Crystals of space group Amm2: computed mean nearest-neighbour distance, formation energy and density

The table lists the mean nearest-neighbour distance, formation energy and density of 15 crystals of space group Amm2, which we calculate with r2SCAN in VASP. The column for the mean atomic mass follows from each formula and needs no calculation.

| crystal | mean nearest-neighbour distance (Å) | formation energy (eV/atom) | mean atomic mass (u) | density (g/cm³) |
|---|---|---|---|---|
| Y3Mg3AgAu2 | 2.8782 | -0.363 | 93.49 | 6.9 |
| InAuSn | 2.8517 | -0.190 | 143.50 | 9.7 |
| Sc2Zr4GaTe2 | 2.8504 | -0.758 | 86.64 | 6.6 |
| Zn3Ag5 | 2.7882 | -0.015 | 91.94 | 9.5 |
| Al4Ag3 | 2.6930 | 0.056 | 61.65 | 6.1 |
| Nb2Mo2Si5Ge3 | 2.6591 | -0.308 | 61.34 | 7.0 |
| V2Mo2Si5Ge3 | 2.5820 | -0.273 | 54.34 | 6.6 |
| Zr2TiMoSi8 | 2.5246 | -0.460 | 45.91 | 5.0 |
| AlIn2BSb2As2 | 2.4302 | -0.018 | 82.60 | 5.3 |
| Al4As3N | 2.1876 | -0.587 | 43.34 | 3.8 |
| CsSeN | 2.1783 | 0.180 | 75.30 | 4.4 |
| TaNb4VN6 | 2.1698 | -1.312 | 57.30 | 9.2 |
| SrZr2PbO6 | 2.1355 | -3.178 | 57.33 | 6.6 |
| Sc6Al3InN10 | 2.1223 | -1.626 | 30.28 | 4.7 |
| ZrGeO3 | 1.9436 | -2.531 | 42.37 | 5.0 |

Among the crystals, Y3Mg3AgAu2 reaches the largest mean nearest-neighbour distance with 2.8782 Å, while ZrGeO3 shows the smallest mean nearest-neighbour distance with 1.9436 Å. Crystals with a larger mean nearest-neighbour distance mostly have a higher mean atomic mass as well. V2Mo2Si5Ge3 departs from this tendency. Its mean nearest-neighbour distance is larger than that of CsSeN (2.5820 Å against 2.1783 Å), but its mean atomic mass is lower (54.34 u against 75.30 u).